Calculated maximum atomic spin moment and gap between filled and empty levels of point defects in crystals that contain oxygen

Calculations with HSEsol in VASP gave the maximum atomic spin moment and gap between filled and empty levels of 8 point defects in crystals that contain oxygen, which are collected in this table. Before these calculations, all structures had been relaxed with PBEsol.

```
crystal     crystal structure                                      defect  max. spin moment of an atom (μB)  gap between filled and empty levels (eV)
Li2TaNbO6                  R3                  Pd-doped, cell of 40 atoms                             0.815                                       2.1
TaNbO5                 Pmc2_1                  Ru-doped, cell of 28 atoms                             0.645                                       1.8
ZnO                  P4_2/mnm                                      25% Cu                             0.806                                       1.5
ZnSiO3                   Imm2                Zn vacancy, cell of 29 atoms                             0.416                                       0.1
Ti4PbP6O24                R-3  Ti vacancy (site 2 of 2), cell of 34 atoms                             0.628                                       0.0
AlGaCu2O4               P-3m1                Al vacancy, cell of 31 atoms                             0.264                                       0.0
BaSrTi2O6                Amm2                                     16.7% N                             0.567                                       0.0
Ta2O5                    Pmmn                                      25% Hf                             0.345                                       0.0
```

The maximum atomic spin moment ranged from 0.264 μB for the Al vacancy in AlGaCu2O4 to 0.815 μB for Pd-doped Li2TaNbO6. The maximum atomic spin moment tended to follow the gap between filled and empty levels. Crystals whose gap between filled and empty levels was larger generally showed a larger maximum atomic spin moment. One counterexample was the Zn vacancy in ZnSiO3, whose gap between filled and empty levels of 0.1 eV was larger than that of the Ti vacancy in Ti4PbP6O24, at 0.0 eV. Its maximum atomic spin moment, 0.416 μB, was nevertheless smaller than the 0.628 μB found for the Ti vacancy in Ti4PbP6O24.